The following table reports calculated values of the change in volume per atom and distance to the site's neighbours for 8 point defects in crystals that contain nitrogen, obtained at the PBEsol level in the unnamed code.

```
crystal,crystal structure,defect,change in volume (%),mean distance to neighbours (Å)
Hf5N4,R-3m,"Ta-doped, cell of 36 atoms",-0.5,2.24
VMoN2,P-6m2,"Sb-doped, cell of 32 atoms",2.6,2.34
InN,zinc blende,"P-doped, cell of 32 atoms",3.2,2.44
BaN2,C2/c,"O-doped, cell of 24 atoms",-0.6,1.38
Y2Sc3N5,R-3m,2.86% O,-0.2,2.32
B7P2N5,R3m,25% Si,-0.3,2.02
Li2MnN2,P-3m1,12.5% C,1.0,1.99
Zr2HfN3,C2/m,16.7% O,0.3,2.34
```

The data suggest that the change in volume per atom is generally larger in crystals whose distance to the site's neighbours is larger. One pair that goes against it is Ta-doped Hf5N4 and Li2MnN2 with 12.5% C. Although Ta-doped Hf5N4 has the larger distance to the site's neighbours, 2.24 Å compared with 1.99 Å, its change in volume per atom of −0.5 % is smaller than the 1.0 % of Li2MnN2 with 12.5% C. O-doped BaN2 has the smallest change in volume per atom in the table, −0.6 %, whereas that of P-doped InN, 3.2 %, is the largest.